### Values of formation energy, volume per atom and density in crystals of space group I4/m

What follows is a table of formation energy, volume per atom and density for 19 crystals of space group I4/m, computed with PET-OMat-S in UPET 0.3.1. The mean atomic mass is fixed by the formula, so it is not something the calculations produced.

| crystal | formation energy (eV/atom) | volume per atom (Å³) | mean atomic mass (u) | density (g/cm³) |
|---|---|---|---|---|
| Cu4W | 0.39 | 12.7 | 87.6 | 11.42 |
| Co4W | 0.03 | 11.6 | 83.9 | 12.06 |
| Ag4TeS5 | 0.03 | 19.7 | 71.9 | 6.05 |
| Nb4C5 | -0.05 | 12.3 | 48.0 | 6.49 |
| ZnCu4 | -0.05 | 12.2 | 63.9 | 8.68 |
| Al4W | -0.14 | 15.4 | 58.4 | 6.30 |
| AlCu4 | -0.15 | 12.2 | 56.2 | 7.63 |
| In6TeSe2S12 | -0.34 | 26.8 | 64.7 | 4.01 |
| Nb5Te4 | -0.37 | 22.7 | 108.3 | 7.93 |
| Li4RhH4 | -0.44 | 8.8 | 15.0 | 2.81 |
| Ta5As4 | -0.49 | 18.7 | 133.8 | 11.85 |
| Hf5Te4 | -0.65 | 24.3 | 155.9 | 10.64 |
| Nb5Se4 | -0.66 | 19.2 | 86.7 | 7.49 |
| Nb4CN4 | -0.80 | 11.8 | 48.9 | 6.87 |
| Li6I3N | -0.97 | 21.7 | 43.6 | 3.34 |
| Sr2CdWS6 | -0.99 | 23.3 | 66.4 | 4.72 |
| Li6Br3N | -1.17 | 18.0 | 29.5 | 2.72 |
| Ti5CN4 | -1.62 | 9.7 | 30.7 | 5.24 |
| HfTi4N5 | -1.78 | 10.1 | 44.0 | 7.24 |

The density ranges from 2.72 g/cm³ for Li6Br3N up to 12.06 g/cm³ for Co4W. As a rough guide, the crystals whose mean atomic mass is higher are mostly also the ones whose density is higher. Compare In6TeSe2S12 with HfTi4N5: the mean atomic mass is 64.7 u for In6TeSe2S12 and 44.0 u for HfTi4N5, so In6TeSe2S12 has the higher mean atomic mass. Even so, its density of 4.01 g/cm³ is lower than the 7.24 g/cm³ of HfTi4N5. In6TeSe2S12 has the heavier atoms, yet it is the less dense of the two. That is because its volume per atom is larger: 26.8 Å³ for In6TeSe2S12 compared with 10.1 Å³ for HfTi4N5. Since density is mean atomic mass divided by volume per atom, this is enough to account for it. If you separate out the 3 crystals that contain lithium, their mean density is 2.96 g/cm³, compared with 7.79 g/cm³ for the rest.